Using WC in FLEUR MaX-R8.1, I worked out the maximum atomic spin moment and Fermi velocity for 15 crystals of two elements, and these calculated values make up the table below. Prior to the calculations reported here, each structure was relaxed with PBE. The mean atomic mass in the table is not a calculated result, as it follows directly from the chemical formula.

```json
[
  {"crystal": "FePd3", "structure": "Cu3Au type", "max. spin moment of an atom (μB)": 3.29, "mean Fermi velocity (×10⁵ m/s)": 2.807, "mean atomic mass (u)": 93.78},
  {"crystal": "HoB2", "structure": "P6/mmm", "max. spin moment of an atom (μB)": 3.78, "mean Fermi velocity (×10⁵ m/s)": 0.513, "mean atomic mass (u)": 62.18},
  {"crystal": "FeNi3", "structure": "I4/mmm", "max. spin moment of an atom (μB)": 2.83, "mean Fermi velocity (×10⁵ m/s)": 2.352, "mean atomic mass (u)": 57.98},
  {"crystal": "Ce3Sn", "structure": "Cu3Au type", "max. spin moment of an atom (μB)": 0.72, "mean Fermi velocity (×10⁵ m/s)": 1.394, "mean atomic mass (u)": 134.77},
  {"crystal": "DyZn", "structure": "CsCl type", "max. spin moment of an atom (μB)": 4.66, "mean Fermi velocity (×10⁵ m/s)": 0.465, "mean atomic mass (u)": 113.94},
  {"crystal": "CrSe", "structure": "NiAs type", "max. spin moment of an atom (μB)": 3.45, "mean Fermi velocity (×10⁵ m/s)": 3.460, "mean atomic mass (u)": 65.48},
  {"crystal": "CoAg", "structure": "Cmmm", "max. spin moment of an atom (μB)": 1.86, "mean Fermi velocity (×10⁵ m/s)": 3.245, "mean atomic mass (u)": 83.40},
  {"crystal": "Co3Pd", "structure": "Cmmm", "max. spin moment of an atom (μB)": 1.83, "mean Fermi velocity (×10⁵ m/s)": 2.750, "mean atomic mass (u)": 70.80},
  {"crystal": "NiO", "structure": "rock salt", "max. spin moment of an atom (μB)": 1.38, "mean Fermi velocity (×10⁵ m/s)": 3.053, "mean atomic mass (u)": 37.35},
  {"crystal": "CoAu", "structure": "P4/mmm", "max. spin moment of an atom (μB)": 1.79, "mean Fermi velocity (×10⁵ m/s)": 2.917, "mean atomic mass (u)": 127.95},
  {"crystal": "Co2Cu", "structure": "I4/mmm", "max. spin moment of an atom (μB)": 1.61, "mean Fermi velocity (×10⁵ m/s)": 3.370, "mean atomic mass (u)": 60.47},
  {"crystal": "NdO", "structure": "rock salt", "max. spin moment of an atom (μB)": 3.32, "mean Fermi velocity (×10⁵ m/s)": 0.531, "mean atomic mass (u)": 80.12},
  {"crystal": "FePd", "structure": "R-3m", "max. spin moment of an atom (μB)": 2.97, "mean Fermi velocity (×10⁵ m/s)": 3.644, "mean atomic mass (u)": 81.13},
  {"crystal": "CoRh", "structure": "WC type", "max. spin moment of an atom (μB)": 1.94, "mean Fermi velocity (×10⁵ m/s)": 3.409, "mean atomic mass (u)": 80.92},
  {"crystal": "GdTl3", "structure": "Cu3Au type", "max. spin moment of an atom (μB)": 6.94, "mean Fermi velocity (×10⁵ m/s)": 4.518, "mean atomic mass (u)": 192.60}
]
```

No clear trend links the maximum atomic spin moment to the mean atomic mass in this set of results. The maximum atomic spin moment ranges from 0.72 μB for Ce3Sn up to 6.94 μB for GdTl3. Taking the 5 crystals that contain cobalt on their own gives a mean maximum atomic spin moment of 1.81 μB, while the rest of the table averages 3.33 μB.